This table collects calculated formation energy and mean nearest-neighbour distance for 21 crystals of space group Cmcm, obtained with MACE-MPA-0 in MACE. The column for mean atomic mass follows from the formula of each crystal and does not depend on the calculations.

| crystal | formation energy (eV/atom) | mean atomic mass (u) | mean nearest-neighbour distance (Å) |
|---|---|---|---|
| Ba4BiAs | −0.7837 | 138.87 | 3.495 |
| RbHgSe | −0.4780 | 121.68 | 3.131 |
| SrIn2Pt | −0.6830 | 128.09 | 2.907 |
| CsLuCdSe3 | −1.3506 | 109.53 | 2.845 |
| Ga2Tl2Te3Se | −0.4408 | 126.25 | 2.797 |
| ZrPt | −1.0785 | 143.15 | 2.764 |
| ZrCu2 | −0.0688 | 72.77 | 2.636 |
| Ti2W | 0.1179 | 93.19 | 2.611 |
| Pt3Ge2 | −0.4408 | 146.10 | 2.571 |
| Cs2PbO3 | −1.3411 | 86.84 | 2.429 |
| Au2PbP2 | −0.1634 | 132.62 | 2.425 |
| CoPtRuSi6 | −0.4130 | 58.18 | 2.393 |
| CsAgO | −0.8521 | 85.59 | 2.387 |
| Au2GeP2 | −0.0200 | 105.70 | 2.351 |
| BaFe2S3 | −0.9822 | 57.53 | 2.349 |
| BaZnSO | −1.8376 | 62.69 | 2.315 |
| CaCuTeO | −1.3114 | 61.81 | 2.275 |
| LaY2NbO7 | −3.4651 | 47.42 | 2.122 |
| SrCaTi2O6 | −3.2842 | 31.94 | 2.081 |
| Hf3GeO8 | −3.1769 | 61.34 | 1.992 |
| CdSO4 | −1.5360 | 34.74 | 1.619 |

As a tendency, the mean nearest-neighbour distance increases with the mean atomic mass, so crystals with a higher mean atomic mass mostly show a larger mean nearest-neighbour distance. The tendency does not hold for Pt3Ge2 and RbHgSe. Although the mean atomic mass of Pt3Ge2 is higher (146.10 u against 121.68 u), its mean nearest-neighbour distance is smaller (2.571 Å against 3.131 Å).